Below are 12 crystals of space group P4/mmm with their formation energy and volume per atom. The values come from PET-OMAD-S calculations run in UPET 0.3.1. The mean atomic mass is given for reference. It is derived from the formula, not computed.

| crystal | formation energy (eV/atom) | mean atomic mass (u) | volume per atom (Å³) |
|---|---|---|---|
| LaPdPb2 | −0.45 | 165 | 25.229 |
| Ta3Ru | −0.23 | 161 | 16.518 |
| WMo | 0.00 | 140 | 15.522 |
| LaGaBi2Br3 | −0.66 | 124 | 32.365 |
| Au4BN2Cl | 0.50 | 108 | 15.362 |
| CsPbBr2Cl | −1.44 | 107 | 38.764 |
| CsNaPb2Br6 | −1.24 | 105 | 40.068 |
| Ag2PdBr4 | −0.30 | 92 | 24.692 |
| Cd4Se3S | −0.48 | 90 | 21.702 |
| Cs2SnPbCl6 | −1.51 | 80 | 34.469 |
| VGa | −0.22 | 60 | 13.520 |
| MgSnS2 | −0.88 | 52 | 20.894 |

At one end of the formation energy column stands Au4BN2Cl with 0.50 eV/atom. At the other end stands Cs2SnPbCl6 with −1.51 eV/atom. The volume per atom mostly runs against the formation energy. A higher formation energy usually comes with a smaller volume per atom. LaPdPb2 and MgSnS2 go against this. Although LaPdPb2 has the higher formation energy of the two (−0.45 eV/atom and −0.88 eV/atom), its volume per atom of 25.229 Å³ is larger than the 20.894 Å³ of MgSnS2. Crystals that contain caesium, 3 in all, average −1.40 eV/atom in formation energy, against −0.30 eV/atom for the rest.